# Minimum direct gap, density and volume per atom of crystals of space group R-3, calculated values

I computed the minimum direct gap, density and volume per atom for 8 crystals of space group R-3 with rev-vdW-DF2, using Quantum ESPRESSO 7.5, and collect the results in the following table. The column of mean atomic mass needs no calculation, since the formula determines it.

```
crystal    minimum direct gap (eV)  density (g/cm³)  mean atomic mass (u)  volume per atom (Å³)
PbPTe3                         0.5            6.273                 124.2                32.877
InGeTe3                        0.5            5.958                 114.0                31.788
AgBiP2Se6                      1.2            5.502                  85.3                25.734
SbI3                           2.0            5.014                 125.6                41.600
Se                             1.1            4.961                  79.0                26.433
GeSiO3                         3.7            3.992                  29.7                12.373
CdSnP2S6                       1.4            3.479                  48.5                23.172
S                              1.9            2.364                  32.1                22.521
```

Crystals with a higher density mostly have a higher mean atomic mass as well. The tendency does not hold for InGeTe3 and SbI3: although the density of InGeTe3 (5.958 g/cm³) is higher than that of SbI3 (5.014 g/cm³), the mean atomic mass of InGeTe3 (114.0 u) is lower than that of SbI3 (125.6 u). Density is mean atomic mass over volume per atom. The mean mass is higher for SbI3, but its volume per atom of 41.600 Å³ exceeds the 31.788 Å³ of InGeTe3 by enough to make SbI3 less dense. In this table PbPTe3 has the highest density, 6.273 g/cm³, and S the lowest, 2.364 g/cm³.